### Crystals of two elements compared by shear modulus, longitudinal speed of sound and Debye temperature

For 12 crystals of two elements we calculated the shear modulus, longitudinal speed of sound and Debye temperature with MACE-MPA-0, using MACE. The results are collected in the table below.

```
crystal              shear modulus (GPa)  longitudinal speed of sound (km/s)  elastic Debye temperature (K)
In4Pd (Ccce)                           6                                 2.5                          102.2
Cd3Pd (Cu3Au type)                    23                                 3.4                          194.9
Ge3Sn (P-4m2)                         25                                 4.1                          244.4
HfCo (CsCl type)                      54                                 4.1                          276.5
Ge7Sn (P-43m)                         33                                 4.5                          283.4
KC (I4_1/acd)                         13                                 5.6                          321.9
Zr3N (R-3c)                           56                                 5.6                          369.1
Ni3Pd (Pmmm)                          77                                 5.5                          410.4
TiNi2 (cubic Laves)                   80                                 6.3                          475.6
SiO2 (C222_1)                         30                                 5.5                          489.1
AlNi (CsCl type)                      70                                 6.7                          500.5
NiRu3 (Pmm2)                         146                                 6.6                          502.5
```

The highest shear modulus in the table belongs to NiRu3, and the lowest shear modulus belongs to In4Pd. In most rows, a higher Debye temperature is paired with a higher shear modulus. Treat this as a tendency, not a rule. A counterexample: SiO2 (Debye temperature 489.1 K, shear modulus 30 GPa) and Zr3N (Debye temperature 369.1 K, shear modulus 56 GPa). The Debye temperature of SiO2 is higher, yet its shear modulus is lower. Averaged over the 4 crystals that contain nickel, the shear modulus is 93 GPa, compared with 30 GPa for the remaining crystals. With almost equal Debye temperature, 500.5 K for AlNi and 502.5 K for NiRu3, the two crystals still differ clearly in shear modulus, at 70 GPa and 146 GPa.